## Elastic constant C44 and transverse speed of sound of crystals that contain vanadium

For 17 crystals that contain vanadium I computed the elastic constant C44 and transverse speed of sound with PET-OMAD-S in UPET 0.3.1, and the results are collected in the table below.

```
crystal            C44 (GPa)  transverse speed of sound (km/s)
VN (NiAs type)         263.6                             6.008
Ti5V2C2N5 (R3m)        195.3                             5.450
V2WC3 (P-62c)          186.7                             4.604
VWN2 (P-6m2)           184.4                             4.056
Zr2VN3 (P-3m1)         181.8                             4.128
Zr3VC2N2 (R3m)         174.0                             4.646
Ta3VC2N2 (P3m1)        155.1                             3.675
NbV3C4 (Pm-3m)         144.5                             5.152
Ti2VCN2 (I4/mmm)       143.3                             5.601
VPd (P4/mmm)           137.3                             3.496
VWN (P4/nmm)           115.4                             3.263
HfVN2 (P-6m2)          113.1                             3.620
TaVSi2As2 (P4mm)       109.4                             3.631
ZrVN (P4/nmm)          106.5                             4.212
ZrVWC2 (R3m)            89.3                             3.329
Ta4V6SiGe (P-3m1)       81.8                             2.677
NbVC2 (R3m)             54.5                             3.204
```

VN has the highest transverse speed of sound in the table at 6.008 km/s, while Ta4V6SiGe has the lowest at 2.677 km/s. Crystals with a higher transverse speed of sound tend to have a higher elastic constant C44 as well, though the trend is not strict. The trend breaks for Ti2VCN2 relative to VWN2, where a higher transverse speed of sound (5.601 km/s rather than 4.056 km/s) comes with an elastic constant C44 that is lower, namely 143.3 GPa rather than 184.4 GPa.